## Table of band gaps for crystals that contain indium

The table lists the band gaps of 13 crystals that contain indium, as calculated with WC in FLEUR MaX-R8.1. The geometries used here were obtained from an earlier relaxation with PBEsol. The mean atomic mass is derived from the chemical formula rather than from the calculations.

| crystal | band gap (eV) | mean atomic mass (u) |
|---|---|---|
| In2AsP (R3m) | 0.00 | 83.88 |
| K2NaInF6 (Fm-3m) | 5.50 | 33.00 |
| LuGa2InO6 (P-3m1) | 1.69 | 52.52 |
| Ga2InSb3 (P3m1) | 0.00 | 103.26 |
| Sc2AlInN4 (P2/m) | 1.37 | 35.97 |
| AlInAu2Sb4 (P222) | 0.00 | 127.85 |
| InAg2Sn (P4/mmm) | 0.00 | 112.32 |
| Sr2InTlCd4 (R-3m) | 0.00 | 118.01 |
| Rb2NaInF6 (Fm-3m) | 5.52 | 42.27 |
| In3SbAs2 (I-4m2) | 0.00 | 102.68 |
| GaInP2 (P-4m2) | 0.87 | 61.62 |
| YAl2InN4 (C2/m) | 1.91 | 39.21 |
| Sc2GaInN4 (Pmmm) | 0.27 | 41.31 |

Crystals with a larger band gap mostly have a lower mean atomic mass. Not all crystals follow this pattern. For Rb2NaInF6, the band gap is 5.52 eV and thus larger than the 1.37 eV of Sc2AlInN4, while the mean atomic mass of Rb2NaInF6 (42.27 u) is higher than that of Sc2AlInN4 (35.97 u).